### Crystals of three elements, Young's modulus and volume per atom

Values for Young's modulus and volume per atom of 13 crystals of three elements come from AM05 calculations run in SIESTA.

```
crystal    structure  Young's modulus (GPa)  volume per atom (Å³)
GaB3P4         P-43m                  264.3                  13.7
FeRu2Sn      Heusler                  252.3                  14.6
VMoH              Cm                  247.5                  10.3
MoSiAs        P4/nmm                  233.1                  15.2
WMoN2           P3m1                  205.9                  11.6
CaSnO3           R-3                  144.8                  13.7
Pb2SeS        P4/mmm                   76.2                  27.8
CaCu2S2       I4/mmm                   54.8                  16.3
Na3Li2Cl5       C2/m                   39.4                  20.6
Li2GeN2       I4/mmm                   29.2                  15.1
K2ICl         P4/mmm                   17.6                  39.7
K4HI3          Pm-3m                   15.2                  42.4
CuAgBr2        P-4m2                   13.5                  26.1
```

The highest Young's modulus belongs to GaB3P4 (264.3 GPa) and the lowest to CuAgBr2 (13.5 GPa). Crystals with a higher Young's modulus mostly have a smaller volume per atom. An exception: FeRu2Sn has a higher Young's modulus than WMoN2 (252.3 GPa, 205.9 GPa), and still its volume per atom is larger (14.6 Å³, 11.6 Å³). Pb2SeS is likewise an exception. Compared with Li2GeN2, it has the higher Young's modulus (76.2 GPa against 29.2 GPa), while its volume per atom (27.8 Å³) is larger than that of Li2GeN2 (15.1 Å³). Mean Young's modulus: 228.8 GPa for the 3 crystals that contain molybdenum, 90.7 GPa for the others.